The table lists the Debye temperature, minimum optical phonon frequency and Young's modulus of 9 crystals of four elements, which I calculated with SevenNet-0 in SevenNet.

| crystal | structure | elastic Debye temperature (K) | min. optical phonon at Γ (cm⁻¹) | Young's modulus (GPa) |
|---|---|---|---|---|
| TiSiN2O | Cc | 524.27 | 131 | 107.50 |
| LaTiAl2O6 | P-3m1 | 523.91 | 96 | 161.99 |
| Ti2SiGeO8 | I-4 | 510.72 | 103 | 135.71 |
| Sr2TaFeO6 | P4/mmm | 502.84 | 67 | 208.75 |
| Ti2GaCuO6 | R3 | 485.69 | 80 | 140.25 |
| HfTa2V4N7 | C2/m | 408.16 | 62 | 189.00 |
| CaMoSnO6 | P312 | 376.66 | 63 | 91.33 |
| Al4CoAgRu2 | R-3m | 364.18 | 92 | 133.19 |
| CaMg2CdSe4 | Cm | 204.78 | 46 | 35.13 |

Broadly, the minimum optical phonon frequency rises with the Debye temperature across the table, though not in every case. Compared with Al4CoAgRu2, Sr2TaFeO6 has a higher Debye temperature (502.84 K against 364.18 K) and still a minimum optical phonon frequency that is lower (67 cm⁻¹ against 92 cm⁻¹). The 4 crystals that contain titanium have a mean minimum optical phonon frequency of 102 cm⁻¹, the others one of 66 cm⁻¹.